## A comparison of electron affinity, minimum direct gap and ionisation energy across films with (110) faces

Here we consider 13 films with (110) faces and report their electron affinity, minimum direct gap and ionisation energy, which were calculated at the r2SCAN level with GPAW 26.7.0.

| crystal | crystal structure | film | electron affinity (eV) | minimum direct gap (eV) | ionisation energy (eV) |
|---|---|---|---|---|---|
| HgS(110) | zinc blende | 16.6 Å | 5.20 | 0.57 | 5.8 |
| ZnS(110) | zinc blende | 5.7 Å | 3.39 | 2.98 | 6.2 |
| SiGe(110) | Imm2 | 3.4 Å, H-capped | 3.00 | 2.73 | 5.1 |
| Al3As2N(110) | – | 12 Å, N at the surface | 4.47 | 0.25 | 4.7 |
| SiGeO4(110) | I4_1md | 8.6 Å | 5.11 | 3.75 | 8.9 |
| AlSb(110) | – | 9 Å, Sb at the surface | 4.09 | 1.60 | 5.1 |
| Mg2Ge(110) | antifluorite | 13.5 Å | 3.33 | 0.75 | 4.0 |
| ZrCoBi(110) | half-Heusler | 11.0 Å | 3.81 | 0.32 | 4.0 |
| NaNO2(110) | Imm2 | 14.8 Å | 3.21 | 2.85 | 6.0 |
| SiO2(110) | rutile | 8.9 Å | 3.56 | 4.51 | 8.1 |
| SnTe(110) | rock salt | 4.5 Å | 3.75 | 1.09 | 4.8 |
| SnC(110) | zinc blende | 5.4 Å, H-capped | 2.23 | 2.84 | 4.8 |
| Sr2SeS(110) | P4/mmm | 9.3 Å | 1.81 | 2.93 | 4.7 |

A larger minimum direct gap generally goes along with a higher ionisation energy in this set. Not every pair follows this pattern. Although Sr2SeS(110) has a larger minimum direct gap than HgS(110), 2.93 eV versus 0.57 eV, its ionisation energy of 4.7 eV is lower than that of HgS(110), which is 5.8 eV. If we separate the 3 crystals that contain oxygen from the rest, their mean minimum direct gap is 3.70 eV, against 1.61 eV for the others. Among these crystals, SiO2(110) has the largest minimum direct gap, at 4.51 eV, while Al3As2N(110) has the smallest, at 0.25 eV.